**Table of density of states near the Fermi level and lattice parameter a for crystals of space group P-6m2 that contain phosphorus**

The density of states near the Fermi level and lattice parameter a of 7 crystals of space group P-6m2 that contain phosphorus were calculated with vdW-DF-cx, using SIESTA, and are given in the table. The mean atomic mass column comes from the formula, not from the calculations.

```
crystal   DOS within 0.2 eV of the Fermi level (states/eV per atom)   a (Å)  mean atomic mass (u)
Sc2AlP3                                                        0.18  3.6657                 34.97
VInP2I2                                                        0.47  3.7806                 80.25
VInP2Br2                                                       0.59  3.6749                 64.59
AlAsPN                                                         0.70  3.8404                 36.72
VInP2Cl2                                                       0.73  3.6251                 49.77
Co2PI                                                          0.82  3.3788                 68.94
WMoP2Br2                                                       0.95  3.2109                 83.59
```

On the whole, density of states near the Fermi level runs against lattice parameter a: the larger the lattice parameter a, the lower the density of states near the Fermi level, with exceptions. AlAsPN and Sc2AlP3 go against this: AlAsPN has the larger lattice parameter a (3.8404 Å against 3.6657 Å) but the higher density of states near the Fermi level (0.70 states/eV per atom against 0.18 states/eV per atom). Lattice parameter a is almost the same for Sc2AlP3 and VInP2Br2, 3.6657 Å and 3.6749 Å, while density of states near the Fermi level differs clearly: 0.18 states/eV per atom against 0.59 states/eV per atom.